Calculated band gap and density across crystals that contain nitrogen

The table below lists band gap and density for 13 crystals that contain nitrogen, all calculated with PBEsol in the unnamed plane-wave code.

```
crystal    structure  band gap (eV)  density (g/cm³)
H4NF          P6_3mc           6.19             1.03
AlN         P4_2/mnm           3.75             3.12
ScAl7N8           Cm           3.92             3.30
BN         rock salt           1.29             3.90
Sr3SbN         Pm-3m           0.18             4.90
Ga2SbN          P3m1           0.00             6.17
GaInN2          P3m1           0.31             6.59
Zr3N          P6_322           0.00             6.72
SbN        rock salt           0.00             7.56
GdN        rock salt           0.00             9.42
LuN      zinc blende           2.16             9.62
TaN        NiAs type           0.00            15.27
Ta2N              P1           0.00            15.77
```

Looking at the density, Ta2N sits at the top with 15.77 g/cm³, while H4NF is at the bottom with 1.03 g/cm³. For most of these crystals, a larger band gap goes along with a lower density. The tendency does not hold for LuN compared with Ga2SbN. Although the band gap of LuN is larger, at 2.16 eV against 0.00 eV, its density of 9.62 g/cm³ is higher than the 6.17 g/cm³ of Ga2SbN.